## Calculated lattice parameter a and band gap for crystals with the zinc-blende structure

The table lists the lattice parameter a and band gap of 6 crystals with the zinc-blende structure, calculated with LDA+SOC in VASP.

| crystal | a (Å) | band gap (eV) |
|---|---|---|
| CdSe | 6.027 | 0.295 |
| InP | 5.831 | 0.564 |
| ZnTe | 6.011 | 0.999 |
| BP | 4.499 | 1.148 |
| GaP | 5.396 | 1.369 |
| AlP | 5.443 | 1.406 |

- The band gap ranges from 0.295 eV for CdSe to 1.406 eV for AlP.
- There is a tendency for the lattice parameter a to be smaller when the band gap is larger.
- The tendency does not hold for AlP and BP. Although AlP has a larger band gap (1.406 eV against 1.148 eV), its lattice parameter a of 5.443 Å is larger than the 4.499 Å of BP.
- Down the group, the band gap changes direction along the way: BP 1.148 eV, AlP 1.406 eV, GaP 1.369 eV, InP 0.564 eV.